Below are 8 crystals of space group I-42m with their minimum direct gaps. We computed them with LDA, using ABINIT. The structures were relaxed beforehand with PBEsol. The column with mean atomic mass needs no calculation. The formula fixes it.

| crystal | mean atomic mass (u) | minimum direct gap (eV) |
|---|---|---|
| ZrHf2TiO8 | 52.0 | 3.479 |
| BaHfAl2O6 | 46.6 | 3.413 |
| BaZrAl2O6 | 37.9 | 3.000 |
| SrMgTi2O6 | 30.4 | 2.240 |
| SrCaTi2O6 | 31.9 | 2.212 |
| SrTi2PbO6 | 48.7 | 1.980 |
| KAg2PS4 | 51.8 | 1.647 |
| BaAl2SnO6 | 40.6 | 0.790 |

The mean atomic mass and the minimum direct gap show no clear relation in this table. With 52.0 u and 51.8 u, ZrHf2TiO8 and KAg2PS4 are nearly equal in mean atomic mass. Their minimum direct gap is not: 3.479 eV versus 1.647 eV.